## Calculated electron affinity, minimum direct gap and ionisation energy of films that contain tin

We calculated the electron affinity, minimum direct gap and ionisation energy of 12 films that contain tin with LDA. The runs were done in GPAW 26.7.0. The table shows the results. The crystal structures were relaxed beforehand with a different method, r2SCAN.

<table>
<tr><th>crystal</th><th>crystal structure</th><th>film</th><th>electron affinity (eV)</th><th>minimum direct gap (eV)</th><th>ionisation energy (eV)</th></tr>
<tr><td>HfSnO4(100)</td><td>Cmmm</td><td>10.2 Å</td><td>6.466</td><td>1.2</td><td>7.59</td></tr>
<tr><td>SnO2(001)</td><td>Fd-3m</td><td>8.9 Å</td><td>5.388</td><td>1.1</td><td>6.49</td></tr>
<tr><td>Cs2SnBr6(111)</td><td>Fm-3m</td><td>18.7 Å</td><td>5.049</td><td>1.4</td><td>6.42</td></tr>
<tr><td>GeSnSeS(11-20)</td><td>R3m</td><td>6.0 Å</td><td>4.414</td><td>1.2</td><td>5.23</td></tr>
<tr><td>GeSn(10-10)</td><td>wurtzite</td><td>3.7 Å, H-capped</td><td>3.715</td><td>1.2</td><td>4.96</td></tr>
<tr><td>GeSn2Te2Se(11-20)</td><td>P3m1</td><td>6.4 Å</td><td>4.217</td><td>0.9</td><td>4.91</td></tr>
<tr><td>SnC(110)</td><td>zinc blende</td><td>5.4 Å, H-capped</td><td>2.621</td><td>2.5</td><td>4.85</td></tr>
<tr><td>Si3Sn(001)</td><td>Cmcm</td><td>8.0 Å, H-capped</td><td>3.707</td><td>1.1</td><td>4.80</td></tr>
<tr><td>Si2Sn(100)</td><td>I-4m2</td><td>6.1 Å, H-capped</td><td>3.796</td><td>0.9</td><td>4.71</td></tr>
<tr><td>KSnAs(10-10)</td><td>P6_3mc</td><td>3.6 Å</td><td>3.741</td><td>0.9</td><td>4.41</td></tr>
<tr><td>Si5Sn(010)</td><td>Imm2</td><td>17.8 Å, H-capped</td><td>3.920</td><td>0.4</td><td>4.37</td></tr>
<tr><td>Si4GeSn(010)</td><td>Imm2</td><td>18.0 Å, H-capped</td><td>3.709</td><td>0.4</td><td>4.11</td></tr>
</table>

The electron affinity and the ionisation energy tend to rise together. A larger electron affinity mostly goes with a higher ionisation energy. The tendency does not hold for Si5Sn(010) and SnC(110). The electron affinity of Si5Sn(010) is larger (3.920 eV, against 2.621 eV for SnC(110)). Its ionisation energy is lower (4.37 eV, against 4.85 eV). The electron affinity is largest for HfSnO4(100) (6.466 eV) and smallest for SnC(110) (2.621 eV).